The table lists the net spin moment per atom and degree of spin polarisation near the Fermi level of 12 crystals of space group P-4m2, calculated with PBE in VASP 6.6.1. Structures had been relaxed with PBEsol before these calculations. The formula alone determines the mean atomic mass given in the table.

| crystal | net moment per atom (μB) | mean atomic mass (u) | degree of spin polarisation (%) |
|---|---|---|---|
| Y2Ti2S3O3 | 0.102 | 41.77 | 12 |
| RbVCuN2 | 0.191 | 45.59 | 63 |
| NbVCo3Cu3 | 0.202 | 63.91 | 38 |
| RbCrCuN2 | 0.398 | 45.80 | 76 |
| NbCo3Cu3Os | 0.409 | 81.32 | 20 |
| Co2Ni3Ru3 | 0.451 | 74.64 | 21 |
| NbCo3Cu3Ru | 0.467 | 70.18 | 43 |
| NbFeCo3Cu3 | 0.563 | 64.52 | 64 |
| Mn3In2Re3C2 | 0.649 | 97.71 | 15 |
| Fe2Co3Pd3 | 1.474 | 75.97 | 63 |
| Fe2Co3Ni3 | 1.476 | 58.07 | 57 |
| Fe2Co3Pt3 | 1.484 | 109.22 | 47 |

As a rule, a higher mean atomic mass goes with a larger net spin moment per atom, though not in every case. An exception: NbCo3Cu3Os, with mean atomic mass 81.32 u, has a net spin moment per atom of 0.409 μB, while Fe2Co3Ni3, with mean atomic mass 58.07 u, has 1.476 μB. So NbCo3Cu3Os has the higher mean atomic mass, but its net spin moment per atom is smaller. Net spin moment per atom ranges from 0.102 μB for Y2Ti2S3O3 to 1.484 μB for Fe2Co3Pt3.